### Elastic constant C44, elastic constant C12 and maximum zone-centre phonon frequency without LO shift of crystals of space group F-43m that contain ruthenium

The table below lists the elastic constant C44, elastic constant C12 and maximum zone-centre phonon frequency without LO shift of 7 crystals of space group F-43m that contain ruthenium, all calculated with MACE-MPA-0 in MACE.

```
crystal,C44 (GPa),C12 (GPa),"max. phonon at Γ, no LO shift (cm⁻¹)"
AlCu2Ru,108,166.7,300.44
MnNiRuGe,81,192.2,221.45
TiTaRu4,73,229.3,331.39
TiNbRu4,64,211.2,313.13
TiTaCuRu,58,188.6,211.04
TaAlAgRu,57,194.2,235.26
TiAgRhRu,36,147.6,194.23
```

Of all the crystals in the table, TiTaRu4 has the highest maximum zone-centre phonon frequency without LO shift, 331.39 cm⁻¹, and TiAgRhRu the lowest, 194.23 cm⁻¹. On the whole, the maximum zone-centre phonon frequency without LO shift is higher where the elastic constant C12 is higher, although this is a tendency and not a strict rule. MnNiRuGe and AlCu2Ru go against this. Although MnNiRuGe has the higher elastic constant C12 of the two (192.2 GPa and 166.7 GPa), its maximum zone-centre phonon frequency without LO shift of 221.45 cm⁻¹ is lower than the 300.44 cm⁻¹ of AlCu2Ru.